Here you find 12 crystals that contain arsenic, each with its density and effective hole mass. These numbers come from PBEsol calculations run in SIESTA 5.4.2.

| crystal | structure | density (g/cm³) | hole mass (mₑ) |
|---|---|---|---|
| Ga2CdSiAs4 | I-42m | 5.127 | 0.06 |
| Al3Ga2Sb4As | Cm | 4.623 | 0.11 |
| AlGaIn3As2P3 | Cm | 4.594 | 0.13 |
| Al2GaSbAs2 | I-4m2 | 4.319 | 0.15 |
| Al4SbAs3 | P-43m | 3.824 | 0.19 |
| Al2Ga4As3P3 | C2 | 4.122 | 0.19 |
| Al4GaAs5 | Cm | 3.934 | 0.20 |
| AlGaAsP | Pmm2 | 3.855 | 0.22 |
| Al4Sb2AsP | Cm | 3.736 | 0.23 |
| Al5As3P2 | R3m | 3.162 | 0.28 |
| Ba2TaAsO6 | Fm-3m | 7.328 | 0.33 |
| LaTlAsCl | R3m | 6.020 | 0.64 |

Looking at the density column, the values range from 3.162 g/cm³ for Al5As3P2 up to 7.328 g/cm³ for Ba2TaAsO6. Knowing the density of a crystal here does not tell you much about its effective hole mass.